The table lists 17 crystals that contain boron together with their shear modulus, effective hole mass and Poisson's ratio, as calculated with GFN1-xTB in tblite 0.8.0.

\begin{tabular}{lrrr}
\hline
crystal & shear modulus (GPa) & hole mass (mₑ) & Poisson's ratio \\
\hline
B6PN5 (P31m) & 279.92 & 0.88 & 0.16 \\
B3As2N (Cmc2\_1) & 175.78 & 0.55 & 0.17 \\
B2PN (I-42d) & 205.19 & 1.39 & 0.17 \\
B4AsP3 (I-42m) & 132.85 & 0.23 & 0.17 \\
B4AsP3 (P-43m) & 132.87 & 0.22 & 0.17 \\
B6P5N (P31m) & 155.89 & 0.37 & 0.17 \\
B3AsP2 (Pmm2) & 132.70 & 0.22 & 0.17 \\
B5As2P3 (R3m) & 133.33 & 0.22 & 0.17 \\
B4As3P (P-43m) & 129.83 & 0.21 & 0.17 \\
B4PN3 (P-43m) & 240.67 & 0.56 & 0.18 \\
B3P2N (Imm2) & 169.27 & 0.32 & 0.18 \\
B6SbAsP4 (C222) & 121.74 & 0.22 & 0.18 \\
B4SbAsP2 (Pmm2) & 115.85 & 0.21 & 0.19 \\
AlB4N5 (R3m) & 211.03 & 2.80 & 0.21 \\
B3P2N (P3m1) & 141.79 & 0.37 & 0.23 \\
B3AsN2 (Cm) & 83.46 & 0.59 & 0.28 \\
BP (P-6m2) & 37.36 & 0.31 & 0.29 \\
\hline
\end{tabular}

If we take only the 14 crystals that contain phosphorus, their mean effective hole mass is 0.41 mₑ, while the rest of the table averages 1.31 mₑ. Where the effective hole mass is larger, the shear modulus is usually higher too. The trend does not hold for B3AsN2 compared with B5As2P3. With 0.59 mₑ against 0.22 mₑ, B3AsN2 has the larger effective hole mass, but its shear modulus of 83.46 GPa is lower than that of B5As2P3, which is 133.33 GPa.